### Computed maximum atomic spin moment, change in volume per atom and gap between filled and empty levels of point defects in crystals that contain oxygen

Below are the maximum atomic spin moment, change in volume per atom and gap between filled and empty levels of 16 point defects in crystals that contain oxygen. All values come from HSE06 calculations run in the unnamed plane-wave code.

```
crystal       crystal structure                      defect  max. spin moment of an atom (μB)  change in volume (%)  gap between filled and empty levels (eV)
GeNi2O4                  spinel  Pb-doped, cell of 28 atoms                              1.73                   4.3                                     2.220
Al4Bi2O9                   Pbam  Ge-doped, cell of 30 atoms                              0.18                  -1.0                                     1.975
Sr3Al2O6                 I4/mmm   P-doped, cell of 44 atoms                              0.44                   4.3                                     1.973
Na3InP2O8                  C2/m  Sn-doped, cell of 56 atoms                              0.80                   3.2                                     2.346
Ca2PtO4                    Pbam   F-doped, cell of 28 atoms                              0.52                   1.7                                     2.146
PbTiO3                   P2_1/m  Bi-doped, cell of 30 atoms                              0.18                   1.1                                     1.302
SrSnO3                     Imma   V-doped, cell of 30 atoms                              0.85                  -2.2                                     2.959
BaLa2PdO5                P4/mbm   P-doped, cell of 36 atoms                              0.32                   3.4                                     1.044
MgMoO4                     C2/m  Ta-doped, cell of 24 atoms                              0.42                   1.1                                     1.367
CdSnO3                     Pnma  Ga-doped, cell of 40 atoms                              0.25                  -1.1                                     0.368
ZrSiO4                 I4_1/amd  Sb-doped, cell of 48 atoms                              0.28                   0.5                                     1.244
LiH3C3N3ClO3                R3m  Se-doped, cell of 56 atoms                              0.44                   3.6                                     1.698
Li2O                       Pnma   P-doped, cell of 48 atoms                              0.41                   7.9                                     1.668
ZrO2                     P2_1/c  Sb-doped, cell of 48 atoms                              0.20                   0.5                                     1.218
LiO                    P6_3/mmc  Be-doped, cell of 32 atoms                              0.42                   1.9                                     2.466
TiO2                     rutile                      25% La                              0.81                  30.8                                     2.580
```

As a rule, the gap between filled and empty levels rises as the maximum atomic spin moment rises, although individual crystals deviate. One exception is P-doped BaLa2PdO5 compared with Ge-doped Al4Bi2O9. Its maximum atomic spin moment of 0.32 μB exceeds the 0.18 μB of Ge-doped Al4Bi2O9, while its gap between filled and empty levels of 1.044 eV is smaller than the 1.975 eV of Ge-doped Al4Bi2O9.